**Results for crystals of two elements: density and mean nearest-neighbour distance**

For 7 crystals of two elements, we calculated the density and mean nearest-neighbour distance with PET-OMat-S, using UPET 0.3.1. The results are collected in the table below. The mean atomic mass is not produced by the calculations but is fixed by the formula.

```
crystal            mean atomic mass (u)  density (g/cm³)  mean nearest-neighbour distance (Å)
Si2Sn (C2/m)                      58.29             3.89                                 2.44
TiSi2 (Cmcm)                      34.68             4.00                                 2.50
CdSi2 (CdI2 type)                 56.19             4.58                                 2.57
PbF2 (fluorite)                   81.73             7.56                                 2.60
TiW3 (C2/m)                      149.85            15.45                                 2.72
Au3Sb (Pmm2)                     178.17            14.68                                 2.96
KBr (rock salt)                   59.50             2.61                                 3.36
```

Of all the entries, KBr reaches the largest mean nearest-neighbour distance (3.36 Å), while Si2Sn has the smallest mean nearest-neighbour distance (2.44 Å). Broadly, where the mean nearest-neighbour distance is larger, the mean atomic mass is higher too. KBr and TiW3 run against this pattern. KBr has the larger mean nearest-neighbour distance (3.36 Å vs. 2.72 Å), and still its mean atomic mass, 59.50 u, is lower than the 149.85 u found for TiW3.